Volume per atom, formation energy and net spin moment per atom for crystals of space group P-3m1

The following values are calculated, not measured: volume per atom, formation energy and net spin moment per atom for 6 crystals of space group P-3m1, obtained with PBEsol in VASP 6.6.1. The mean atomic mass follows from the formula alone and was not calculated.

```
crystal,mean atomic mass (u),volume per atom (Å³),formation energy (eV/atom),net moment per atom (μB)
Li2FeO2,20.3,8.527,-1.485,0.8
Ti4Fe2CN,41.1,11.507,-0.712,0.2
CdCu2SnO4,52.8,14.473,-0.822,0.1
Ba2TiMoS6,61.1,21.768,-1.484,0.0
LuMn2Sb2,105.7,22.136,-0.157,0.0
KEuPt2As2,121.8,23.605,-0.749,1.1
```

- The volume per atom ranges from 8.527 Å³ for Li2FeO2 to 23.605 Å³ for KEuPt2As2.
- In this table the order by volume per atom and the order by mean atomic mass coincide completely.
- With volumes per atom of 21.768 Å³ and 22.136 Å³, Ba2TiMoS6 and LuMn2Sb2 hardly differ in this respect, whereas their mean atomic masses of 61.1 u and 105.7 u do.